I computed the mean nearest-neighbour distance, density and bulk modulus for 13 crystals of space group Pmm2 with GFN1-xTB, using tblite, and collect the results in the following table. The column of mean atomic mass needs no calculation, since the formula determines it.

| crystal | mean nearest-neighbour distance (Å) | density (g/cm³) | mean atomic mass (u) | bulk modulus (GPa) |
|---|---|---|---|---|
| TaWMo2Se8 | 2.54 | 8.6 | 99 | 51.1 |
| GaIn5BiP5 | 2.59 | 5.0 | 84 | 62.3 |
| TaWMo2S8 | 2.43 | 6.5 | 68 | 58.0 |
| NbW2MoS8 | 2.41 | 6.6 | 68 | 56.5 |
| TiW2MoS8 | 2.40 | 6.2 | 64 | 55.5 |
| Si5Ge6Sn | 2.46 | 4.0 | 58 | 74.9 |
| Al3Ga3As5N | 2.35 | 4.5 | 57 | 66.1 |
| GaAl3As4 | 2.42 | 4.2 | 56 | 64.5 |
| SiGe | 2.45 | 3.6 | 50 | 76.3 |
| Al3Ga3AsP5 | 2.41 | 3.3 | 43 | 60.2 |
| B4SbAsP2 | 2.03 | 4.7 | 38 | 147.2 |
| Al5InP6 | 2.41 | 2.7 | 36 | 69.7 |
| B4P3N | 1.80 | 3.0 | 19 | 188.9 |

In most cases, the crystal with the higher mean atomic mass also has the higher density. I note an exception in Si5Ge6Sn and B4SbAsP2: Si5Ge6Sn has the higher mean atomic mass (58 u, against 38 u for B4SbAsP2), while its density of 4.0 g/cm³ is lower than the 4.7 g/cm³ of B4SbAsP2. Density is mean atomic mass over volume per atom. The mean mass is higher for Si5Ge6Sn, but its volume per atom of 23.785 Å³ exceeds the 13.292 Å³ of B4SbAsP2 by enough to make Si5Ge6Sn less dense. Split into two groups, the table gives a mean density of 7.0 g/cm³ for the 4 crystals that contain molybdenum and 3.9 g/cm³ for all others. In this table TaWMo2Se8 has the highest density, 8.6 g/cm³, and Al5InP6 the lowest, 2.7 g/cm³.